**Density and volume per atom in crystals of space group P6/mmm**

This table covers 12 crystals of space group P6/mmm. Its columns hold the density and volume per atom, which we obtain from PET-MAD-S 1.6 calculations in UPET 0.3.1.

```
crystal   density (g/cm³)  volume per atom (Å³)
Ba2PtGe3              4.4                43.283
Sr2PtGe3              4.8                34.132
PbSb                  9.0                30.460
Ca2PtGe3              4.7                28.780
LaGa2                 6.5                23.666
CaAl2                 2.3                22.460
ThCu2                10.1                19.672
NaAu2                12.0                19.152
LaPt5                16.5                18.668
KAs4ClO6              3.7                17.804
ReMoO6                5.4                14.629
LiZnC12               2.1                12.445
```

The volume per atom is largest for Ba2PtGe3 and smallest for LiZnC12: 43.283 Å³ against 12.445 Å³. Across the table, the volume per atom and the density vary without a clear pattern between them. The density follows from two numbers: the mean atomic mass and the volume per atom. Their ratio, in u per Å³, times 1.6605 gives the density in g/cm³. In the series Ca2PtGe3 28.780 Å³, Sr2PtGe3 34.132 Å³, Ba2PtGe3 43.283 Å³, one element moves down a group, and the volume per atom rises at each step.